Calculated mean nearest-neighbour distance and density of crystals of space group Imm2

This table gives the mean nearest-neighbour distance and density of 14 crystals of space group Imm2 as calculated with GFN1-xTB in tblite. No calculation enters the mean atomic mass, which follows from the composition given by each formula.

| crystal | mean nearest-neighbour distance (Å) | density (g/cm³) | mean atomic mass (u) |
|---|---|---|---|
| In5As3P2 | 2.595 | 5.2 | 86.08 |
| Si2GeSn2 | 2.510 | 4.6 | 73.24 |
| Ge5Sn | 2.500 | 5.3 | 80.31 |
| Ge4Sn | 2.498 | 5.3 | 81.85 |
| SiGe5 | 2.487 | 4.5 | 65.21 |
| Si5Ge3Sn2 | 2.466 | 4.0 | 59.57 |
| GaIn4As4N | 2.465 | 5.8 | 84.27 |
| TaMo3S8 | 2.447 | 5.8 | 60.44 |
| Ga4InP5 | 2.438 | 4.0 | 54.86 |
| Al3In2As4P | 2.422 | 4.6 | 64.12 |
| W3SnS8 | 2.408 | 7.3 | 77.23 |
| Al3Ga2As2P3 | 2.397 | 3.5 | 46.32 |
| Ge5C | 2.220 | 5.2 | 62.53 |
| Ti4MoCN4 | 2.073 | 6.3 | 35.55 |

In the mean nearest-neighbour distance column, the top value is found for In5As3P2 and the bottom value for Ti4MoCN4, 2.595 Å and 2.073 Å respectively. As a rule, where the mean atomic mass is higher, the mean nearest-neighbour distance is larger too. The mean atomic mass of W3SnS8 is higher than that of Si5Ge3Sn2, 77.23 u compared with 59.57 u, and still its mean nearest-neighbour distance is smaller: 2.408 Å for W3SnS8, 2.466 Å for Si5Ge3Sn2. Not all of the crystals here are known to be makeable. Some exist only on paper, and the calculations do not settle the question.